The table below lists the degree of spin polarisation near the Fermi level, net spin moment per atom and formation energy of 6 crystals of three elements, calculated with rev-vdW-DF2 in VASP.

| crystal | degree of spin polarisation (%) | net moment per atom (μB) | formation energy (eV/atom) |
|---|---|---|---|
| FeCuI4 (Cm) | 38.5 | 0.6 | -0.366 |
| CrWTe4 (P-6m2) | 68.2 | 0.3 | -0.038 |
| MnNiS2 (R3m) | 1.7 | 0.6 | -0.538 |
| VMnTe4 (P-6m2) | 47.6 | 0.5 | -0.198 |
| LiFeH4 (Cmmm) | 85.9 | 0.3 | 0.056 |
| TiReTe4 (P-6m2) | 1.0 | 0.0 | -0.215 |

At 0.056 eV/atom, LiFeH4 has the highest formation energy in the table, and MnNiS2, at -0.538 eV/atom, has the lowest. Across the table, the degree of spin polarisation near the Fermi level is usually higher where the formation energy is higher. The tendency does not hold for TiReTe4 and FeCuI4: TiReTe4 has the higher formation energy of the two, -0.215 eV/atom against -0.366 eV/atom, but its degree of spin polarisation near the Fermi level, 1.0 %, is lower than that of FeCuI4, 38.5 %.